Computed lattice parameter a and density for crystals with the zinc-blende structure

We computed the lattice parameter a and density of 7 crystals with the zinc-blende structure at the r2SCAN level in VASP 6.6.1, and the table gathers the values. The mean atomic mass needs no calculation beyond the formula of each crystal.

| crystal | a (Å) | mean atomic mass (u) | density (g/cm³) |
|---|---|---|---|
| NbS | 5.4797 | 62 | 5.04 |
| AgBr | 6.2408 | 94 | 5.13 |
| PdSi | 5.4120 | 67 | 5.64 |
| AuBr | 6.1826 | 138 | 7.78 |
| YSe | 6.3745 | 84 | 4.30 |
| CuBr | 5.6584 | 72 | 5.26 |
| SnSb | 6.8337 | 120 | 5.01 |

- At the top end of the lattice parameter a values sits SnSb with 6.8337 Å. At the bottom end is PdSi with 5.4120 Å.
- Crystals with a larger lattice parameter a mostly show a higher mean atomic mass too, although not every pair need follow this.
- One exception is given by YSe and AuBr: the lattice parameter a is larger for YSe (6.3745 Å) than for AuBr (6.1826 Å), while the mean atomic mass is lower for YSe (84 u) than for AuBr (138 u).
- Along CuBr 5.6584 Å, AgBr 6.2408 Å, AuBr 6.1826 Å, in which one element moves down its group, the lattice parameter a goes up at some steps and down at others.